**Crystals that contain phosphorus: volume per atom and density**

The table below lists the calculated volume per atom and density of 10 crystals that contain phosphorus, obtained with PET-MAD-S 1.6 in UPET. The mean atomic mass is not a calculated result: it follows directly from the formula.

```
crystal             volume per atom (Å³)  density (g/cm³)  mean atomic mass (u)
ZnAl2P2I2 (C2)                     27.32            3.778                 62.16
GaInSbP (Cm)                       27.27            5.135                 84.32
In2AsP (Cm)                        27.03            5.154                 83.88
Al2BiP (R3m)                       25.94            4.704                 73.48
Ga6SbAs3P2 (P3m1)                  22.89            4.997                 68.90
Al3Ga2As2P3 (R3m)                  21.37            3.599                 46.32
LiCu4Sb2P (P4/mmm)                 20.59            5.399                 66.95
Al7BP8 (R3m)                       19.45            2.388                 27.97
Al2Ga2P3N (C2)                     17.50            3.562                 37.54
B5As2P3 (C2)                       12.42            3.968                 29.68
```

Reading down the column, ZnAl2P2I2 has the largest volume per atom, 27.32 Å³, and B5As2P3 the smallest, 12.42 Å³. As a rule, though not without exceptions, a larger volume per atom goes together with a higher mean atomic mass in this table. Against the tendency, ZnAl2P2I2 combines a larger volume per atom than Al2BiP (27.32 Å³ against 25.94 Å³) with a mean atomic mass that is lower (62.16 u against 73.48 u).